Films with (001) faces: surface energy and mean nearest-neighbour distance

The surface energy and mean nearest-neighbour distance of 11 films with (001) faces were calculated with PET-MAD-S 1.6 in UPET 0.3.1, and the results are collected in the following table.

| crystal | crystal structure | film | surface energy (J/m²) | mean nearest-neighbour distance (Å) |
|---|---|---|---|---|
| MgSe(001) | rock salt | 13.6 Å | 0.424 | 2.6959 |
| CaSe(001) | rock salt | 5.9 Å | 0.440 | 2.9042 |
| Al2Cu(001) | Immm | 4.1 Å | 1.205 | 2.6893 |
| TaNb4N5(001) | I4/m | 6.5 Å | 1.385 | 2.1222 |
| ZrTiSi4(001) | P2/c | 4.3 Å | 1.893 | 2.4530 |
| IrO2(001) | rutile | 7.9 Å | 2.937 | 1.9244 |
| ZrTi4N5(001) | Immm | 22.9 Å | 3.001 | 2.0941 |
| Mo2C(001) | Pbcn | 7.8 Å | 3.208 | 2.0714 |
| WMo(001) | Pmmm | 15.6 Å | 3.269 | 2.6920 |
| Sc2AlN3(001) | Immm | 4.6 Å | 3.331 | 2.0816 |
| TaB(001) | Cmcm | 4.7 Å | 3.769 | 2.0640 |

A higher surface energy is, for most entries, accompanied by a smaller mean nearest-neighbour distance. This does not apply to every pair. WMo(001) has a higher surface energy than TaNb4N5(001) (3.269 J/m² and 1.385 J/m²) and nevertheless a larger mean nearest-neighbour distance (2.6920 Å and 2.1222 Å).

Although the surface energy of Mo2C(001), 3.208 J/m², is almost equal to that of WMo(001), 3.269 J/m², their mean nearest-neighbour distances differ clearly, at 2.0714 Å and 2.6920 Å. The highest surface energy in the table belongs to TaB(001) (3.769 J/m²), the lowest surface energy to MgSe(001) (0.424 J/m²).